## Computed effective electron mass and minimum direct gap for crystals of three elements

Here you'll find 13 crystals of three elements. For each, the effective electron mass and minimum direct gap were calculated with RPBE in GPAW. These calculations start from structures that were relaxed with PBEsol beforehand.

| crystal | structure | electron mass (mₑ) | minimum direct gap (eV) |
|---|---|---|---|
| ZrHfO4 | Pc | 1.44 | 4.0 |
| CrIn2O6 | P-31m | 1.36 | 0.7 |
| ZrSnSe4 | I-4 | 0.69 | 1.1 |
| NaInCl4 | R-3m | 0.54 | 2.5 |
| LaPS4 | I-4 | 0.47 | 2.1 |
| HfGeO4 | P-42_1m | 0.45 | 2.7 |
| Li6AsN | P-6m2 | 0.43 | 1.2 |
| Cs3Rb5O4 | R3m | 0.39 | 0.7 |
| SiGeO4 | P-42_1m | 0.35 | 3.1 |
| LiSbS2 | R-3m | 0.29 | 1.0 |
| ScGaN2 | P3m1 | 0.27 | 2.6 |
| In2SeS | Pmn2_1 | 0.22 | 1.4 |
| InAlSb2 | P3m1 | 0.06 | 0.6 |

The effective electron mass doesn't follow the minimum direct gap in any obvious pattern across this table. The largest effective electron mass in the table belongs to ZrHfO4, at 1.44 mₑ, and the smallest effective electron mass belongs to InAlSb2, at 0.06 mₑ.